**Computed Poisson's ratio, mean nearest-neighbour distance, bulk modulus and Young's modulus of crystals that contain sulfur**

For 10 crystals that contain sulfur, the following table gives the Poisson's ratio, mean nearest-neighbour distance, bulk modulus and Young's modulus. These values come from calculations with PBEsol, carried out in the unnamed plane-wave code.

| crystal | Poisson's ratio | mean nearest-neighbour distance (Å) | bulk modulus (GPa) | Young's modulus (GPa) |
|---|---|---|---|---|
| Hg4Te2SeS (P3m1) | 0.37 | 2.67 | 46.5 | 36.80 |
| CdAg2SnTe3S (Cm) | 0.37 | 2.59 | 47.1 | 37.34 |
| Cd5HgSeS5 (P31m) | 0.37 | 2.53 | 59.3 | 45.69 |
| Bi4SeS5 (P2_1/m) | 0.29 | 2.69 | 37.6 | 47.08 |
| ZnCu2PbSe2S2 (Fmm2) | 0.35 | 2.35 | 67.2 | 59.02 |
| AgGaS2 (I-42d) | 0.36 | 2.34 | 72.5 | 59.65 |
| In2Cu2Se3S (C2) | 0.34 | 2.37 | 66.1 | 63.46 |
| TaCu3S4 (P-43m) | 0.24 | 2.32 | 45.1 | 69.53 |
| Mg6Se5S (C2/m) | 0.22 | 2.67 | 66.6 | 111.57 |
| Be2GaCuS4 (I-42m) | 0.27 | 2.16 | 93.3 | 126.33 |

Of all the crystals in the table, Be2GaCuS4 has the highest Young's modulus, at 126.33 GPa, whereas Hg4Te2SeS has the lowest Young's modulus, at 36.80 GPa. On the whole, the Young's modulus and the Poisson's ratio move in opposite directions: where the Young's modulus is higher, the Poisson's ratio is mostly lower, with some exceptions. AgGaS2 and Bi4SeS5 run against this tendency. AgGaS2 has the higher Young's modulus (59.65 GPa against 47.08 GPa), while its Poisson's ratio of 0.36 is higher than the 0.29 of Bi4SeS5.